Band gap, effective electron mass and mean nearest-neighbour distance across a set of crystals that contain silicon

The table covers 9 crystals that contain silicon. For each one it lists the band gap, effective electron mass and mean nearest-neighbour distance, as calculated in VASP 6.6.1 with revTPSS.

| crystal | structure | band gap (eV) | electron mass (mₑ) | mean nearest-neighbour distance (Å) |
|---|---|---|---|---|
| NbCoSi | half-Heusler | 0.919 | 0.218 | 2.416 |
| SiC | zinc blende | 1.192 | 0.278 | 1.887 |
| TiSi3O8 | P2/m | 1.200 | 1.090 | 1.805 |
| TiSi2SnO8 | Pmmm | 1.373 | 0.866 | 1.862 |
| SiC | R3m | 1.813 | 0.335 | 1.885 |
| Mg4SiSnO8 | P3m1 | 2.956 | 0.406 | 1.873 |
| Si2SnO6 | C2 | 3.370 | 0.585 | 1.668 |
| SiO2 | rutile | 5.495 | 0.409 | 1.771 |
| SiP2O7 | P6_3/m | 6.223 | 0.527 | 1.554 |

Of all the crystals listed, SiP2O7 has the largest band gap (6.223 eV) and NbCoSi the smallest (0.919 eV). In most cases, going to a crystal with a larger band gap brings a smaller mean nearest-neighbour distance. SiC (R3m) and TiSi3O8 run against this: SiC (R3m) has the larger band gap (1.813 eV against 1.200 eV), yet its mean nearest-neighbour distance is larger (1.885 Å against 1.805 Å). Averaged over the 6 crystals that contain oxygen, the band gap is 3.436 eV, compared with 1.308 eV for the remaining ones.